# Films that contain platinum and their mean nearest-neighbour distance and surface energy

In this section we compare 11 films that contain platinum. With PET-OMat-S in UPET, we calculate their mean nearest-neighbour distance and surface energy, which the table lists.

| crystal | crystal structure | film | mean nearest-neighbour distance (Å) | surface energy (J/m²) |
|---|---|---|---|---|
| PtIrSi2(010) | Pmc2_1 | 18.1 Å | 2.3910 | 2.048 |
| NiPtGe2(010) | Pmc2_1 | 17.9 Å | 2.4213 | 1.449 |
| HfPtSe2S2(110) | Imm2 | 5.3 Å | 2.4232 | 0.445 |
| Mg2PtSi(10-10) | P6_3/mmc | 3.7 Å | 2.4256 | 1.166 |
| FeCo2Pt(010) | C2/m | 6.4 Å | 2.4465 | 2.240 |
| NiPt(10-10) | R-3m | 6.2 Å | 2.5275 | 2.099 |
| LaPtGe(110) | I4_1md | 6.0 Å | 2.6363 | 0.933 |
| ZrPtGe2(100) | Pmn2_1 | 6.1 Å | 2.6544 | 1.133 |
| VPt3(111) | Cu3Au type | 11.3 Å | 2.6905 | 1.571 |
| ZnPt3(111) | Cu3Au type | 4.5 Å | 2.7209 | 1.424 |
| Ti2AuPt(110) | P4/mmm | 8.0 Å | 2.7228 | 1.664 |

The mean nearest-neighbour distance does not follow the surface energy in any clear way here. At 2.240 J/m², the surface energy of FeCo2Pt(010) is the highest surface energy in the table. The lowest surface energy belongs to HfPtSe2S2(110), with 0.445 J/m².